The mean nearest-neighbour distance and minimum direct gap of crystals that contain magnesium from calculation

We calculated the mean nearest-neighbour distance and minimum direct gap of 12 crystals that contain magnesium with PBEsol in the unnamed code. The table collects the results. The mean atomic mass follows from the formula and is not a calculated result.

| crystal | structure | mean atomic mass (u) | mean nearest-neighbour distance (Å) | minimum direct gap (eV) |
|---|---|---|---|---|
| MgCu2SnS4 | I-42m | 49.8 | 2.322 | 0.3 |
| MgZn2N2 | P-3m1 | 36.6 | 2.080 | 0.3 |
| MgBi2O6 | C2/m | 59.8 | 2.032 | 0.3 |
| MgCdO2 | P3m1 | 42.2 | 2.026 | 0.8 |
| MgCd3Te4 | R3m | 109.0 | 2.801 | 0.9 |
| MgSiP2 | I-42d | 28.6 | 2.322 | 1.1 |
| MgCd5S6 | P3m1 | 64.9 | 2.502 | 1.3 |
| MgGeP2 | I-42d | 39.7 | 2.381 | 1.3 |
| NaMg2AlTe4 | I-42m | 76.1 | 2.711 | 2.2 |
| MgHfAl2O6 | P-3m1 | 35.3 | 1.896 | 2.4 |
| MgGeN2 | Pna2_1 | 31.2 | 1.914 | 2.7 |
| Ca2MgTe3 | Cc | 81.2 | 2.872 | 2.8 |

The mean nearest-neighbour distance and the minimum direct gap show no clear relation in this table.

Whether every crystal listed can be synthesized is not established by these calculations. Some are known only on paper.